### Crystals of space group P2_1/m that contain oxygen: band gap and mean nearest-neighbour distance

For 9 crystals of space group P2_1/m that contain oxygen, the band gap and mean nearest-neighbour distance were calculated with PBEsol, using VASP. The results are given in the following table. The mean atomic mass required no calculation of the crystal and was obtained from the formula alone.

\begin{tabular}{lrrr}
\hline
crystal & band gap (eV) & mean nearest-neighbour distance (Å) & mean atomic mass (u) \\
\hline
LiClO3 & 5.0 & 1.61 & 18 \\
TiVO4 & 0.2 & 1.79 & 27 \\
MgCuO2 & 0.0 & 1.99 & 30 \\
K4SiSnO6 & 2.7 & 2.09 & 33 \\
ZrNbO4 & 0.0 & 2.05 & 41 \\
LaHO2 & 3.8 & 1.68 & 43 \\
BaSO3 & 4.3 & 1.78 & 43 \\
BaHfAl2O6 & 2.2 & 1.87 & 47 \\
CuSnO2 & 0.0 & 1.97 & 54 \\
\hline
\end{tabular}

In most cases, a larger band gap was accompanied by a smaller mean nearest-neighbour distance. This did not hold for K4SiSnO6 and CuSnO2. The band gap of K4SiSnO6, 2.7 eV, exceeded that of CuSnO2, 0.0 eV, but the mean nearest-neighbour distance of K4SiSnO6 was larger, at 2.09 Å against 1.97 Å.